# Density and shear modulus for crystals that contain mercury

The following density and shear modulus of 14 crystals that contain mercury come from calculations I ran in UPET 0.3.1 with PET-MAD-S 1.6.

| crystal | density (g/cm³) | shear modulus (GPa) |
|---|---|---|
| Hg2PbTeSe2 (Immm) | 8.93 | 19 |
| CsHg4As3 (P4/mmm) | 8.33 | 10 |
| HgTe (P3_121) | 8.19 | 7 |
| CdHgTeS (P4/mmm) | 7.93 | 28 |
| La4Cu2AgHgSb8 (I-42m) | 7.80 | 25 |
| Hg4TeSe3 (Pmm2) | 7.77 | 12 |
| Hg2SnS3 (Immm) | 7.75 | 13 |
| Hg6TeSe3S2 (Pm) | 7.68 | 13 |
| Cu2HgPbTe4 (I-42m) | 6.91 | 11 |
| Zn2HgTe2Se (Imm2) | 6.41 | 21 |
| Cd3HgTe2Se2 (P3m1) | 6.13 | 13 |
| Zn2Cd3HgTe6 (P1) | 6.05 | 16 |
| Zn2Cd2HgSe5 (P3m1) | 5.95 | 18 |
| Cd2HgSeS2 (P3m1) | 5.88 | 15 |

At the top end of shear modulus is CdHgTeS with 28 GPa. At the bottom end is HgTe with 7 GPa. For these crystals, shear modulus and density appear unrelated.